# A table of electronic permittivity, Debye temperature and elastic constant C44 for crystals of space group F-43m

Here we look at 11 crystals of space group F-43m. For each one, the table gives the electronic permittivity, Debye temperature and elastic constant C44 as calculated with PBEsol using VASP 6.6.1.

```
crystal,electronic relative permittivity,elastic Debye temperature (K),C44 (GPa)
Li6PIO5,3.17,501.94,38.6
Mg4SiGeO8,3.21,811.69,121.2
MgSc4ZnO8,4.28,634.33,91.1
BaTaSbO6,4.70,562.04,94.6
BaSrTiSnO6,5.13,566.36,100.4
CaLaTiAlO6,5.26,706.65,124.6
SiSn6O8,5.74,253.58,28.1
ZrSi5N8,6.42,879.67,181.6
Si4GePbN8,6.74,784.86,227.7
Si7GeC8,7.21,1062.08,235.6
Si7SnC8,7.57,956.68,210.0
```

One trend stands out: when the elastic constant C44 is higher, the electronic permittivity is in most cases higher too. Looking closely, Mg4SiGeO8 and SiSn6O8 do not fit the pattern. The elastic constant C44 is 121.2 GPa for Mg4SiGeO8 and 28.1 GPa for SiSn6O8, while the electronic permittivity is 3.21 for Mg4SiGeO8 and 5.74 for SiSn6O8, so the electronic permittivity of Mg4SiGeO8 is lower.